The table lists the formation energy and band gap of 7 crystals of space group C2/m that contain oxygen, calculated with PBE in Quantum ESPRESSO 7.5. Unlike the other columns, the mean atomic mass is fixed by the formula alone.

```
crystal	mean atomic mass (u)	formation energy (eV/atom)	band gap (eV)
ZnCd3O4	58	-1.0283	0.000
MnCdO2	50	-1.1577	0.000
CrPtO2	70	-1.3342	0.000
CrPdO2	48	-1.3622	0.000
ZnAl2Ga2CdO8	36	-1.9362	1.641
TiNbMo2O8	38	-2.2742	0.000
TaNbV2O8	42	-2.5250	0.000
```

No crystal in the table exceeds the formation energy of ZnCd3O4 (−1.0283 eV/atom), and none falls below that of TaNbV2O8 (−2.5250 eV/atom). The mean atomic mass and the formation energy tend to increase together across the table. A counterexample is TaNbV2O8, whose mean atomic mass of 42 u is higher than the 36 u of ZnAl2Ga2CdO8, while its formation energy, −2.5250 eV/atom, is lower than the −1.9362 eV/atom found for ZnAl2Ga2CdO8. Among the crystals, 3 contain cadmium. Their mean formation energy is −1.3741 eV/atom, that of the others −1.8739 eV/atom.